Calculations with LDA in PySCF 2.15.1 yield the work function and density of states near the Fermi level of 6 sheets that contain tellurium, which the table collects. The crystal structures had been relaxed beforehand with PBE+D3(BJ).

```json
[
  {"crystal": "In2Te3", "form": "turned 180°, Te over Te", "work function (eV)": 5.513, "DOS within 0.2 eV of the Fermi level (states/eV per atom)": 0.466},
  {"crystal": "MoTeSe", "form": "2 layers", "work function (eV)": 4.888, "DOS within 0.2 eV of the Fermi level (states/eV per atom)": 0.335},
  {"crystal": "B2TeS2", "form": "turned 180°, S over B", "work function (eV)": 3.800, "DOS within 0.2 eV of the Fermi level (states/eV per atom)": 0.319},
  {"crystal": "ZrTe2", "form": "3 layers", "work function (eV)": 5.140, "DOS within 0.2 eV of the Fermi level (states/eV per atom)": 0.318},
  {"crystal": "HfTe2", "form": "2 layers", "work function (eV)": 5.000, "DOS within 0.2 eV of the Fermi level (states/eV per atom)": 0.264},
  {"crystal": "ZrTeSe", "form": "parallel, Se over Te", "work function (eV)": 5.189, "DOS within 0.2 eV of the Fermi level (states/eV per atom)": 0.249}
]
```

The highest density of states near the Fermi level in the table belongs to In2Te3, the lowest density of states near the Fermi level to ZrTeSe. The table shows no clear relation between density of states near the Fermi level and work function.